# Calculation results for crystals that contain silicon, formation energy and volume per atom

The table covers 6 crystals that contain silicon. Its columns give the formation energy and volume per atom. Every value comes from a calculation with LDA in the unnamed code.

```
crystal          structure  formation energy (eV/atom)  volume per atom (Å³)
SrSiO3    cubic perovskite                      −3.219                 9.470
NbSi3O8               Cmmm                      −2.319                 8.506
SiPbO3    cubic perovskite                      −2.195                 9.905
ThAu2Si2            I4/mmm                      −0.629                18.374
CoPtSiGe            Pmc2_1                      −0.596                13.375
Si7Ge2C5               R3m                       0.059                12.773
```

Si7Ge2C5 has the highest formation energy in the table, at 0.059 eV/atom. SrSiO3 has the lowest, at −3.219 eV/atom. Where the volume per atom is larger, the formation energy is mostly higher too. Check ThAu2Si2 and Si7Ge2C5 for yourself. ThAu2Si2 has the larger volume per atom (18.374 Å³, against 12.773 Å³ for Si7Ge2C5), yet its formation energy (−0.629 eV/atom) is lower than that of Si7Ge2C5 (0.059 eV/atom). Split the table in two. The 3 crystals that contain oxygen average −2.578 eV/atom in formation energy. The others average −0.389 eV/atom.

Expect slightly high densities from LDA. It usually gives volumes slightly smaller than measured.